Density of states near the Fermi level and work function across a set of films with (001) faces that contain copper

For 11 films with (001) faces that contain copper, the table gives density of states near the Fermi level and work function as calculated with PBE in CP2K.

| crystal | crystal structure | film | DOS within 0.2 eV of the Fermi level (states/eV per atom) | work function (eV) |
|---|---|---|---|---|
| TiCu(001) | P4/nmm | 5.9 Å | 2.383 | 3.61 |
| Al2Cu2Pt(001) | C2/m | 8.9 Å | 0.316 | 3.91 |
| Cu2Ru3(001) | – | 10 Å, Cu at the surface | 1.354 | 4.44 |
| Al5CoCu(001) | – | 13 Å, Cu at the surface | 0.416 | 4.52 |
| Cu(001) | – | 7 Å, Cu at the surface | 0.305 | 4.53 |
| AlCu3(001) | Pmmn | 9.0 Å | 0.314 | 4.54 |
| NiCu4(001) | C2/m | 10.9 Å | 0.502 | 4.55 |
| CuAuSn(001) | – | 13 Å, Sn at the surface | 0.407 | 4.57 |
| Cu2Au2SnSb(001) | – | 13 Å, Sb at the surface | 0.346 | 4.72 |
| CuRu(001) | – | 7 Å, Ru at the surface | 1.116 | 5.37 |
| CuF2(001) | P2_1/c | 4.7 Å | 0.941 | 7.55 |

At the top of the range, TiCu(001) reaches a density of states near the Fermi level of 2.383 states/eV per atom. At the bottom stands Cu(001) with 0.305 states/eV per atom. Comparing the work function with the density of states near the Fermi level row by row gives no clear pattern. Cu2Ru3(001) and Al5CoCu(001) have nearly the same work function, 4.44 eV and 4.52 eV, yet clearly different values of density of states near the Fermi level: 1.354 states/eV per atom and 0.416 states/eV per atom.